Poisson's ratio, formation energy, transverse speed of sound and lattice parameter a across crystals of space group Pm-3m that contain carbon

Here we collect 10 crystals of space group Pm-3m that contain carbon. For each, the Poisson's ratio, formation energy, transverse speed of sound and lattice parameter a were calculated with PBE, using the unnamed code.

\begin{tabular}{lrrrr}
\hline
crystal & Poisson's ratio & formation energy (eV/atom) & transverse speed of sound (km/s) & a (Å) \\
\hline
HfTa3C4 & 0.2045 & -0.754 & 4.0 & 4.51 \\
Sc4CN3 & 0.2113 & -1.457 & 5.7 & 4.55 \\
Ta4SiC3 & 0.2467 & -0.134 & 3.5 & 4.66 \\
Sc4C3N & 0.2664 & -0.608 & 4.8 & 4.64 \\
Ta4Si3C & 0.2893 & 0.104 & 2.9 & 5.00 \\
GaFe3C & 0.3101 & -0.093 & 3.5 & 3.76 \\
LiNi3C & 0.3556 & -0.090 & 2.9 & 3.75 \\
Fe4C & 0.4013 & 0.086 & 2.5 & 3.76 \\
GaCd3C & 0.4071 & 0.727 & 1.3 & 4.66 \\
CaNi3C & 0.4113 & -0.048 & 2.1 & 3.96 \\
\hline
\end{tabular}

Crystals with a higher formation energy mostly have a lower transverse speed of sound, although this is a tendency rather than a strict rule. Compare Ta4Si3C with CaNi3C. Although the formation energy of Ta4Si3C (0.104 eV/atom) is higher than that of CaNi3C (-0.048 eV/atom), the transverse speed of sound of Ta4Si3C (2.9 km/s) is higher than that of CaNi3C (2.1 km/s). The highest formation energy in the table belongs to GaCd3C (0.727 eV/atom). The lowest formation energy belongs to Sc4CN3 (-1.457 eV/atom).